## Calculated elastic constant C44, longitudinal speed of sound and elastic constant C11 for crystals that contain lithium

This table gives 12 crystals that contain lithium with their elastic constant C44, longitudinal speed of sound and elastic constant C11, calculated in UPET with PET-MAD-S 1.6. Mean atomic mass is not a calculated result. It follows from the formula.

```
crystal              C44 (GPa)  longitudinal speed of sound (km/s)  mean atomic mass (u)  C11 (GPa)
Li4PH (I4_1/a)            27.5                               7.146                    10       45.5
Li2AlAg (F-43m)           47.6                               4.577                    37       62.9
LiIn3Sb2Te2 (P-4m2)       19.2                               3.205                   106       63.3
Li2PbF6 (P321)            19.6                               3.644                    37       75.1
LiGa (Fd-3m)              59.6                               4.809                    38       75.1
Li3TlSe3 (Pm-3m)          16.7                               3.825                    66       76.3
LiH (rock salt)           52.7                              10.621                     4       76.9
Li4BrN (R-3m)             26.3                               5.622                    20       84.3
LiAlAg2 (Heusler)         62.4                               4.367                    62      100.0
LiIn2Ir (Heusler)         78.4                               3.961                   107      129.9
Li8TiO6 (P6_3cm)          70.3                               8.221                    13      151.3
Li2Be2SbAs (P-6m2)        13.6                               4.915                    38      155.7
```

- Crystals with a higher mean atomic mass mostly have a lower longitudinal speed of sound, with some exceptions.
- One exception: the mean atomic mass of LiAlAg2 is higher than that of Li2PbF6, 62 u against 37 u, yet its longitudinal speed of sound, 4.367 km/s, is higher than 3.644 km/s.
- Li2Be2SbAs is another exception: its mean atomic mass is higher than that of Li2AlAg (38 u against 37 u), yet its longitudinal speed of sound is higher (4.915 km/s against 4.577 km/s).
- LiH has the highest longitudinal speed of sound at 10.621 km/s. LiIn3Sb2Te2 has the lowest longitudinal speed of sound at 3.205 km/s.